The table lists the volumes per atom of 6 crystals that contain tin, calculated with RPBE in GPAW. The mean atomic mass is not a result of the calculations but follows from the formula.

```
crystal                    mean atomic mass (u)  volume per atom (Å³)
CsSnI3 (cubic perovskite)                 126.5                  53.5
SnTe (rock salt)                          123.2                  33.9
SnSe (rock salt)                           98.8                  28.6
SnS (Cmmm)                                 75.4                  24.8
SnS (CsCl type)                            75.4                  23.1
SnO2 (rutile)                              50.2                  12.8
```

A higher mean atomic mass mostly goes with a larger volume per atom. No crystal in the table exceeds the volume per atom of CsSnI3 (53.5 Å³), and none falls below that of SnO2 (12.8 Å³).